The table lists the band gap and formation energy of 11 crystals that contain hafnium, as calculated with PBE in ABINIT 10.8.3. The mean atomic mass is not a result of the calculations but follows directly from the formula.

```
crystal,structure,band gap (eV),mean atomic mass (u),formation energy (eV/atom)
Sr2ZrHfO6,P4mm,3.5,54.1,-3.2597
ZrHfTiO6,P3m1,1.9,46.0,-3.1443
HfTiPb2O6,R3m,2.7,73.7,-2.3891
HfTiS4,Pc,0.6,59.1,-1.2650
Hf2TiC2N,P3m1,0.0,73.8,-1.2238
ZrHf2B6,R-3m,0.0,57.0,-1.0053
ZrHfCoP,Pm,0.0,89.9,-0.9491
Hf3TiC4,Pm-3m,0.0,78.9,-0.9286
HfMo2N3,P6_3/mmc,0.0,68.7,-0.6841
Hf2Mo2C3,R3m,0.0,83.6,-0.4249
HfNbAl4C6,C2/m,0.0,37.6,0.1209
```

Where the band gap is larger, the formation energy is, as a rule, lower. This tendency is not followed by HfTiPb2O6 and ZrHfTiO6. Although HfTiPb2O6 has the larger band gap (2.7 eV against 1.9 eV), its formation energy is higher (-2.3891 eV/atom against -3.1443 eV/atom). The mean formation energy amounts to -2.9310 eV/atom among the 3 crystals that contain oxygen and to -0.7950 eV/atom among the rest.